Density and volume per atom of crystals of space group P3m1

Table 1 gives calculated values of density and volume per atom for 11 crystals of space group P3m1. The calculations used PBEsol and were run in VASP 6.6.1. The mean atomic mass is not a calculated result. It follows directly from the chemical formula.

| crystal | density (g/cm³) | mean atomic mass (u) | volume per atom (Å³) |
|---|---|---|---|
| Al2Ga3InN6 | 5.5 | 38.50 | 11.71 |
| Ti2TaSiC2 | 7.5 | 54.80 | 12.06 |
| W4MoAs4C | 13.0 | 114.30 | 14.65 |
| InCuPdBi | 10.2 | 123.44 | 20.10 |
| Al5InN6 | 4.1 | 27.81 | 11.26 |
| Al3GaP2N2 | 3.3 | 30.08 | 15.18 |
| AlGaIn2AsN3 | 5.9 | 55.41 | 15.71 |
| Mg2Zn3CdSe6 | 4.7 | 69.25 | 24.60 |
| VWC2 | 9.1 | 64.70 | 11.83 |
| La2LuYO6 | 7.4 | 63.77 | 14.36 |
| AlGaAg2Te4 | 5.6 | 102.86 | 30.43 |

W4MoAs4C shows the highest density in the table, with 13.0 g/cm³. Al3GaP2N2 lies at the other end, with 3.3 g/cm³. The data show a tendency for the density and the mean atomic mass to move together. A crystal with a higher density mostly has a higher mean atomic mass. Ti2TaSiC2 runs against this tendency when compared with Mg2Zn3CdSe6. Its density is higher, with 7.5 g/cm³ as opposed to 4.7 g/cm³. Its mean atomic mass, however, is lower, with 54.80 u as opposed to 69.25 u. Density equals mean atomic mass divided by volume per atom. For Mg2Zn3CdSe6 the volume per atom is 24.60 Å³, compared with 12.06 Å³ for Ti2TaSiC2. This larger volume outweighs the heavier atoms of Mg2Zn3CdSe6. Mg2Zn3CdSe6 is therefore the less dense crystal. The comparison of VWC2 with AlGaAg2Te4 gives a further counterexample. Although VWC2 has a higher density than AlGaAg2Te4 (9.1 g/cm³ against 5.6 g/cm³), its mean atomic mass is lower (64.70 u against 102.86 u). AlGaAg2Te4 is less dense than VWC2 despite its heavier atoms. The explanation lies entirely in atomic volume. The volume per atom is 30.43 Å³ for AlGaAg2Te4 and 11.83 Å³ for VWC2. Averaged over the 3 crystals that contain carbon, the density is 9.9 g/cm³. For the rest of the table the mean is 5.8 g/cm³.